Listed are 7 sheets that contain chlorine with their mean nearest-neighbour distance, energy above the bulk and layer spacing, all computed at the PET-OMAD-S+D3(BJ) level in UPET 0.3.1.

```
crystal      form  mean nearest-neighbour distance (Å)  energy above the bulk (J/m²)  layer spacing (Å)
YCl3     2 layers                               2.6155                          0.24             5.7972
AlCl3    4 layers                               2.3126                          0.26             5.6865
Mg3ICl5  2 layers                               2.5225                          0.27             6.0913
ZnCl2    5 layers                               2.2598                          0.27             5.2095
CdCl2    2 layers                               2.6145                          0.29             5.6923
MgCl2    3 layers                               2.4809                          0.29             5.7001
MgZnCl4  2 layers                               2.4468                          0.30             5.6971
```

The mean nearest-neighbour distance ranges from 2.2598 Å for ZnCl2 to 2.6155 Å for YCl3. The mean nearest-neighbour distance mostly follows the layer spacing, being larger in crystals whose layer spacing is larger. MgCl2 is an exception: its layer spacing is larger than that of CdCl2 (5.7001 Å against 5.6923 Å), yet its mean nearest-neighbour distance is smaller (2.4809 Å against 2.6145 Å).